# Table of volume per atom, elastic constant C11 and elastic constant C44 for crystals with the rock-salt structure

The following values of volume per atom, elastic constant C11 and elastic constant C44 were obtained from PBE+D3 calculations in CP2K for 11 crystals with the rock-salt structure.

| crystal | volume per atom (Å³) | C11 (GPa) | C44 (GPa) |
|---|---|---|---|
| CaO | 13.819 | 221.84 | 75 |
| SrO | 17.247 | 178.26 | 54 |
| BaO | 21.537 | 127.36 | 35 |
| LaAs | 29.131 | 163.68 | 29 |
| CdSe | 23.024 | 125.76 | 29 |
| LuS | 18.984 | 279.58 | 20 |
| NaCl | 22.923 | 50.80 | 13 |
| KCl | 32.568 | 35.22 | 7 |
| AgCl | 21.306 | 67.40 | 6 |
| AgBr | 24.060 | 66.66 | 6 |
| RbCl | 38.389 | 30.01 | 5 |

The largest volume per atom in the table belongs to RbCl, at 38.389 Å³, and the smallest to CaO, at 13.819 Å³. The elastic constant C11 broadly runs against the volume per atom: where the volume per atom is larger, the elastic constant C11 is mostly lower. One exception concerns LaAs and NaCl. The volume per atom is larger for LaAs (29.131 Å³) than for NaCl (22.923 Å³), while the elastic constant C11 of LaAs, at 163.68 GPa, is higher than that of NaCl, at 50.80 GPa. The 3 crystals that contain oxygen have a mean volume per atom of 17.534 Å³, while the others have a mean of 26.298 Å³.